## Table of point defects in crystals that contain carbon with distance to the site's neighbours, change in volume per atom and density of states near the Fermi level

What follows is a table of 17 point defects in crystals that contain carbon. The distance to the site's neighbours, change in volume per atom and density of states near the Fermi level in it were calculated at the PBE level with GPAW.

```
crystal      crystal structure                                              defect  mean distance to neighbours (Å)  change in volume (%)  DOS within 0.4 eV of the Fermi level (states/eV per atom)
ZrHfCN                    P3m1                                               25% W                           2.2317                 -2.81                                                        0.3
BaHfCCl                    R3m                                              25% Sr                           2.7748                 -1.35                                                        0.4
Si3C                     P-4m2                                             4.17% P                           1.9568                 -0.28                                                        0.1
ZrTaC2                    R-3m                          Hf-doped, cell of 28 atoms                           2.3188                 -0.18                                                        0.3
Ti3Ta3Al2C4              P-3m1                                            16.7% Ga                           2.9842                 -0.15                                                        0.3
Ti2AlC                P6_3/mmc                          Ga-doped, cell of 32 atoms                           2.9745                 -0.15                                                        0.4
ZrTaCN                     R3m  14.3% Nb, +4.5% biaxial strain in the (0001) plane                           2.3154                  0.05                                                        0.3
Ta6AlSiC4                P-6m2                          As-doped, cell of 48 atoms                           2.6832                  0.24                                                        0.3
Ti3SiC2               P6_3/mmc                          Ge-doped, cell of 48 atoms                           2.7284                  0.30                                                        0.3
ScTaInC                  P-6m2                                              25% Pb                           3.2194                  0.47                                                        0.3
Hf3Nb3C5                    Cm                                             6.67% B                           2.2954                  0.54                                                        0.3
TaNbCN                    P3m1                                               25% H                           2.3012                  0.59                                                        0.4
VWC2                      Pmm2                                             12.5% B                           2.2056                  1.28                                                        0.7
SiGe5C2                  P-42m                          In-doped, cell of 32 atoms                           2.5251                  1.32                                                        0.2
Si2GeC                   P-4m2                                              25% Ga                           2.1867                  1.91                                                        0.1
Si4Ge3C                  P-43m                          Bi-doped, cell of 32 atoms                           2.5862                  3.23                                                        0.2
TaNb2C3                  P-3m1                          Pb-doped, cell of 24 atoms                           2.3630                  3.48                                                        0.4
```

For these crystals, knowing the distance to the site's neighbours doesn't tell you much about the change in volume per atom. ZrHfCN with 25% W and VWC2 with 12.5% B have nearly the same distance to the site's neighbours (2.2317 Å and 2.2056 Å), but their change in volume per atom differs clearly: -2.81 % against 1.28 %.

The 3 crystals that contain hafnium have a mean change in volume per atom of -1.21 %, and the rest have a mean of 0.86 %. The change in volume per atom ranges from -2.81 % for ZrHfCN with 25% W up to 3.48 % for Pb-doped TaNb2C3.